## Table of distance to the site's neighbours and change in volume per atom: sodium-doped crystals that contain oxygen

Below are the distance to the site's neighbours and change in volume per atom of 10 sodium-doped crystals that contain oxygen, as calculated using PET-OMat-S in UPET.

```
crystal,crystal structure,defect,mean distance to neighbours (Å),change in volume (%)
LiO,P6_3/mmc,"Na-doped, cell of 72 atoms",2.26,1.738
MgFe2SnO6,R3,"Na-doped, cell of 40 atoms",2.29,1.068
Li2TaNbO6,R3,"Na-doped, cell of 40 atoms",2.34,2.163
CaO2,C2/c,"Na-doped, cell of 54 atoms",2.51,0.258
CaO,I4/mmm,"Na-doped, +3% biaxial strain in the (001) plane, cell of 32 atoms",2.55,-0.332
CaMoO4,I4_1/a,"Na-doped, cell of 48 atoms",2.56,0.362
Sr2LaFeO6,R-3,"Na-doped, cell of 30 atoms",2.56,-1.149
SrGe2PbO6,P4/mmm,"Na-doped, cell of 40 atoms",2.74,-1.027
Sr3V2O8,R-3m,"Na-doped, cell of 26 atoms",2.78,-0.619
Rb2Sn2O3,R-3m,"Na-doped, cell of 28 atoms",2.93,-0.910
```

There is a general tendency for the change in volume per atom to be smaller where the distance to the site's neighbours is larger. Compare Na-doped Sr3V2O8 with Na-doped Sr2LaFeO6: distance to the site's neighbours 2.78 Å against 2.56 Å, change in volume per atom -0.619 % against -1.149 %. Here the larger distance to the site's neighbours comes with a larger change in volume per atom, contrary to the tendency. The 3 crystals that contain strontium have a mean change in volume per atom of -0.932 %, against 0.621 % for the remainder.